Computed maximum atomic spin moment, band gap and density for crystals that contain oxygen

I calculated the maximum atomic spin moment, band gap and density of 10 crystals that contain oxygen with PBEsol in SIESTA, and the table below lists the results.

```
crystal             max. spin moment of an atom (μB)  band gap (eV)  density (g/cm³)
Al2RuBiO6 (R3)                                   0.8          0.000             7.26
BaMoO3 (Cmcm)                                    1.0          0.000             6.87
HfNb2VO8 (Pmmm)                                  1.8          0.000             6.52
NbFeSn2O6 (P4/mmm)                               3.0          0.000             6.52
BaFeO3 (P6_3/mmc)                                1.7          0.000             6.14
Mn3Co3SO5 (P31m)                                 3.7          0.000             6.06
Li2CoNiO4 (Imma)                                 0.9          0.000             4.99
LiNiO2 (Fd-3m)                                   0.8          0.000             4.90
Li4Fe3NiO8 (R-3m)                                1.5          0.000             4.88
VO2 (P4_2/mnm)                                   1.0          0.000             4.76
```

The density of Al2RuBiO6, 7.26 g/cm³, is the highest density here, while that of VO2, 4.76 g/cm³, is the lowest density. Sorting by the density does not bring the maximum atomic spin moment into any recognisable order. Similar density, different maximum atomic spin moment: BaFeO3 has 6.14 g/cm³ and 1.7 μB, Mn3Co3SO5 has 6.06 g/cm³ and 3.7 μB. Mean density: 4.92 g/cm³ over the 3 crystals that contain nickel, 6.30 g/cm³ over all others.